# Crystals that contain aluminium: computed mean nearest-neighbour distance, density and formation energy

The table lists mean nearest-neighbour distance, density and formation energy for 9 crystals that contain aluminium, calculated at the LDA level with GPAW. Mean atomic masses are taken from the formulas, not from the calculations.

```
crystal,structure,mean nearest-neighbour distance (Å),density (g/cm³),formation energy (eV/atom),mean atomic mass (u)
Al2Pd,antifluorite,2.53,5.34,-0.65,53.46
ZnAl2Se2S2,Cmm2,2.31,3.85,-0.95,48.77
Al5Ga2In3As10,Pm,2.46,4.79,-0.35,68.40
NbAlRh2,P4/mmm,2.60,9.67,-0.79,81.43
Al3InAs4,P-43m,2.46,4.38,-0.40,61.93
Al4SeS3,P3m1,2.33,2.71,-0.88,35.38
Al5In3As8,Amm2,2.47,4.66,-0.36,67.42
Al2NiCu,P-6m2,2.45,5.92,-0.33,44.05
Al2InBi2As,Cm,2.57,6.23,-0.06,110.28
```

A larger mean nearest-neighbour distance generally goes with a higher mean atomic mass across these crystals. The tendency does not hold for Al2Pd and Al5Ga2In3As10. With a larger mean nearest-neighbour distance (2.53 Å against 2.46 Å), Al2Pd still has a lower mean atomic mass (53.46 u against 68.40 u).